### Change in volume per atom, distance to the site's neighbours, maximum gap near the Fermi level and maximum atomic spin moment for point defects in crystals that contain oxygen

Listed are 9 point defects in crystals that contain oxygen with their change in volume per atom, distance to the site's neighbours, maximum gap near the Fermi level and maximum atomic spin moment, all computed at the PBEsol level in VASP.

\begin{tabular}{lrrrrrr}
\hline
crystal & crystal structure & defect & change in volume (\%) & mean distance to neighbours (Å) & max. gap near the Fermi level (eV) & max. spin moment of an atom (μB) \\
\hline
Al3GaO6 & R3 & 8.33\% Zr & 3.559 & 2.114 & 4.072 & 0.32 \\
ScBO3 & R-3c & Ni-doped, cell of 40 atoms & 2.184 & 1.738 & 2.546 & 1.69 \\
ZnSnO3 & C2/m & 16.7\% N & 1.893 & 2.036 & 0.229 & 0.52 \\
Ni2SiO4 & spinel & 25\% Ga & 1.496 & 1.869 & 0.376 & 1.51 \\
HfSnO4 & I4\_1md & 6.25\% N & 1.005 & 2.123 & 1.020 & 0.53 \\
HfTiO4 & Pmn2\_1 & N-doped, cell of 24 atoms & 0.461 & 2.049 & 2.552 & 0.45 \\
La3FeO6 & Cmc2\_1 & 8.33\% N & 0.285 & 1.735 & 0.481 & 3.74 \\
MgO & wurtzite & Fe-doped, cell of 36 atoms & 0.233 & 1.997 & 1.694 & 3.48 \\
K3BiO3 & P2\_13 & Cd-doped, cell of 28 atoms & -0.788 & 2.081 & 2.533 & 0.21 \\
\hline
\end{tabular}

Of these crystals, HfSnO4 with 6.25% N has the largest distance to the site's neighbours, at 2.123 Å, and La3FeO6 with 8.33% N the smallest distance to the site's neighbours, at 1.735 Å. Crystals with a larger maximum atomic spin moment mostly have a smaller distance to the site's neighbours. HfSnO4 with 6.25% N and N-doped HfTiO4 run against the tendency. HfSnO4 with 6.25% N has the larger maximum atomic spin moment, 0.53 μB against 0.45 μB, yet the larger distance to the site's neighbours, 2.123 Å against 2.049 Å.